Calculated ionisation energy, minimum direct gap and electron affinity of films that contain indium

This table holds calculated ionisation energy, minimum direct gap and electron affinity for 10 films that contain indium, obtained with PBE in Quantum ESPRESSO 7.5.

| crystal | crystal structure | film | ionisation energy (eV) | minimum direct gap (eV) | electron affinity (eV) |
|---|---|---|---|---|---|
| AlInO3(11-20) | R3c | 5.2 Å | 6.36 | 1.50 | 4.9 |
| In2O3(10-11) | R-3c | 4.6 Å | 5.87 | 1.05 | 4.8 |
| In2CO(11-20) | R3m | 3.7 Å | 5.02 | 1.10 | 4.6 |
| GaInS3(10-10) | R32 | 5.6 Å | 6.36 | 1.94 | 4.4 |
| In5As3P2(11-20) | R3m | 6.5 Å | 5.03 | 0.89 | 4.4 |
| Al2Ga2InSb5(11-20) | R3m | 4.5 Å | 4.95 | 1.37 | 3.8 |
| AlInBiSb(11-20) | R3m | 4.6 Å | 4.74 | 1.24 | 3.7 |
| AlIn2As2P(010) | Cm | 4.2 Å | 5.39 | 1.84 | 3.6 |
| Y2ScInN4(010) | Cm | 8.4 Å | 3.43 | 0.82 | 2.6 |
| YSc2In2N5(010) | Imm2 | 9.4 Å | 3.91 | 1.35 | 2.6 |

For the crystals that contain oxygen, 3 in all, the mean ionisation energy came to 5.75 eV. The others averaged 4.83 eV. Crystals with a larger electron affinity mostly had a higher ionisation energy as well. In2CO(11-20) and AlIn2As2P(010) went against this. In2CO(11-20) had the larger electron affinity, 4.6 eV against 3.6 eV, but its ionisation energy, 5.02 eV, was lower than the 5.39 eV of AlIn2As2P(010).